# Computed Poisson's ratio, elastic constant C44 and Young's modulus, crystals of space group P-43m

The table gives Poisson's ratio, elastic constant C44 and Young's modulus for 10 crystals of space group P-43m, calculated with PET-OMat-S in UPET 0.3.1.

```
crystal    Poisson's ratio  C44 (GPa)  Young's modulus (GPa)
Be4SeS3              0.214      76.94                 150.76
Al3BAs4              0.235      60.60                 121.18
MgBe3Te4             0.274      31.05                  64.72
Mg3Cu3P4             0.358      23.16                  64.05
Mg3ZnSe4             0.326      25.39                  49.21
Hg4SeS3              0.336      26.01                  46.68
Mg3Cu3As4            0.379      16.86                  46.58
Cu3AsSe4             0.380      21.13                  46.07
ZnHg3Se4             0.335      24.41                  44.55
Mg3Cu3Sb4            0.429       6.86                  21.56
```

- The lowest Young's modulus is that of Mg3Cu3Sb4, 21.56 GPa. The highest is that of Be4SeS3, 150.76 GPa.
- The tendency is for the Young's modulus to be higher in crystals whose elastic constant C44 is higher.
- Hg4SeS3 and Mg3Cu3P4 are an exception. The elastic constant C44 of Hg4SeS3, 26.01 GPa, exceeds that of Mg3Cu3P4, 23.16 GPa, yet the Young's modulus of Hg4SeS3 is lower: 46.68 GPa against 64.05 GPa.
- Along Mg3Cu3P4 64.05 GPa, Mg3Cu3As4 46.58 GPa, Mg3Cu3Sb4 21.56 GPa only one element changes, moving down its group. Each step lowers the Young's modulus.